### Table: Fermi velocity and degree of spin polarisation near the Fermi level of crystals that contain cobalt

For 9 crystals that contain cobalt, the Fermi velocity and degree of spin polarisation near the Fermi level were calculated with SCAN in GPAW. The results are given below. The calculations use geometries relaxed earlier with PBEsol.

```
crystal,structure,mean Fermi velocity (×10⁵ m/s),degree of spin polarisation (%)
CoPd,CsCl type,4.30,77.8
CoPd,P4/mmm,4.37,64.9
CoCu,CsCl type,3.61,63.4
Fe2CoPd,P4/mmm,5.17,40.4
CoCuAu2,C2/m,6.43,37.7
InCo,CsCl type,5.66,30.7
TaCo,CsCl type,4.87,28.9
NbCo,CsCl type,5.45,21.2
CoOs,CsCl type,5.84,16.5
```

Ranked by degree of spin polarisation near the Fermi level, the crystals largely fall in the reverse order in Fermi velocity, but the match is not exact. The tendency does not hold for CoCuAu2 and NbCo. Although CoCuAu2 has a higher degree of spin polarisation near the Fermi level (37.7 % against 21.2 %), its Fermi velocity is higher (6.43 ×10⁵ m/s against 5.45 ×10⁵ m/s). Of the crystals in the table, CoPd (CsCl type) has the highest degree of spin polarisation near the Fermi level, at 77.8 %, and CoOs has the lowest degree of spin polarisation near the Fermi level, at 16.5 %.